The table lists density, Fermi velocity and density of states near the Fermi level for 6 crystals that contain nitrogen. All values were calculated with PBEsol in Quantum ESPRESSO.

| crystal | density (g/cm³) | mean Fermi velocity (×10⁵ m/s) | DOS within 0.2 eV of the Fermi level (states/eV per atom) |
|---|---|---|---|
| B2PN (R-3m) | 3.63 | 10.1 | 0.25 |
| Ir2N (antifluorite) | 17.73 | 5.5 | 0.64 |
| VWN2 (Pmm2) | 11.79 | 4.0 | 0.47 |
| CrWN2 (Pmm2) | 12.11 | 3.5 | 0.61 |
| Ti2GaN (R3m) | 5.88 | 3.4 | 0.46 |
| ZrCrCN (R3m) | 6.76 | 3.0 | 0.58 |

- A tendency is seen: as the density of states near the Fermi level rises, the density mostly rises with it.
- The trend is not followed by ZrCrCN and VWN2. The density of states near the Fermi level of ZrCrCN is higher (0.58 states/eV per atom, against 0.47 states/eV per atom for VWN2), while the density of ZrCrCN, at 6.76 g/cm³, is lower than the 11.79 g/cm³ of VWN2.
- The highest density is found for Ir2N (17.73 g/cm³), the lowest for B2PN (3.63 g/cm³).